The rows hold 16 silicon vacancies. Their maximum shift of a host atom and outward shift of the neighbours are calculated values, obtained with r2SCAN in VASP.

```
crystal     crystal structure                                                      defect  max. shift of a host atom (Å)  mean outward shift of neighbours (Å)
Si4GeC                   P3m1                  Si vacancy (site 4 of 4), cell of 23 atoms                           0.19                                 -0.19
Mg2Si            antifluorite                                Si vacancy, cell of 23 atoms                           0.03                                 -0.03
MoSi4C5                  P3m1                  Si vacancy (site 1 of 4), cell of 39 atoms                           0.26                                  0.20
Si15Ge                   Amm2                  Si vacancy (site 3 of 8), cell of 31 atoms                           0.21                                 -0.08
PdPt7Si7Ge                 Pm                  Si vacancy (site 4 of 5), cell of 31 atoms                           0.14                                  0.01
ZrWSi                   P-62m         Si vacancy (next to 3 W and 6 Zr), cell of 26 atoms                           0.09                                  0.04
Ti3IrSi4                   Pm                  Si vacancy (site 2 of 4), cell of 31 atoms                           0.16                                 -0.01
Si3Ge3N8                 P31c                                Si vacancy, cell of 27 atoms                           0.31                                  0.12
Si3SnO8                  Cmmm                  Si vacancy (site 2 of 2), cell of 23 atoms                           0.16                                  0.14
ZrSiO                  P4/nmm                                Si vacancy, cell of 23 atoms                           0.16                                 -0.16
Ru5Si3                   Pbam                 Si vacancy (13-fold site), cell of 31 atoms                           0.40                                 -0.03
HfSi2                    Cmcm        Si vacancy (next to 6 Hf and 2 Si), cell of 29 atoms                           0.31                                 -0.05
Si9Ge                     I-4                  Si vacancy (site 2 of 3), cell of 39 atoms                           0.40                                 -0.28
HfTiSi3Ge                  Cm  Si vacancy (next to 1 Ge, 1 Si and 4 Ti), cell of 23 atoms                           0.34                                 -0.05
Si11C                      Pm                 Si vacancy (site 8 of 11), cell of 23 atoms                           0.71                                  0.23
Si5GeC4                    Cm                  Si vacancy (site 5 of 5), cell of 29 atoms                           1.87                                  0.01
```

Across these rows, outward shift of the neighbours and maximum shift of a host atom vary without a clear pattern. The crystals that contain carbon, 4 of them, have a mean maximum shift of a host atom of 0.76 Å. For those that do not, it is 0.23 Å.